# Table of lattice parameter b, band gap and lattice parameter c for crystals of space group P-1 that contain tellurium

This entry recorded the lattice parameter b, band gap and lattice parameter c of 6 crystals of space group P-1 that contain tellurium. All values were calculated at the PBE+D3(BJ) level with VASP.

```
crystal,b (Å),band gap (eV),c (Å)
Re3Te2Se2Br,6.8352,0.6,9.36
TeI,8.1637,0.5,9.81
InSbTe3,7.3739,0.0,10.09
Sb4Te3Se3,7.1325,0.0,10.17
Sb8Te10SeS,8.4088,0.0,10.24
Cs2SiTe4,9.0730,1.2,10.30
```

A larger lattice parameter c mostly went together with a larger lattice parameter b. Not every crystal followed this tendency. Sb4Te3Se3, with a lattice parameter c of 10.17 Å, had a larger lattice parameter c than TeI (9.81 Å), yet its lattice parameter b of 7.1325 Å was smaller than the 8.1637 Å of TeI. Divided into the 3 crystals that contain selenium and the remaining ones, the table gave mean values of lattice parameter b of 7.4588 Å and 8.2035 Å. The largest lattice parameter b was calculated for Cs2SiTe4, at 9.0730 Å, and the smallest lattice parameter b for Re3Te2Se2Br, at 6.8352 Å.

The band gaps from PBE+D3(BJ) were likely to be smaller than measured ones, which is usual for this method.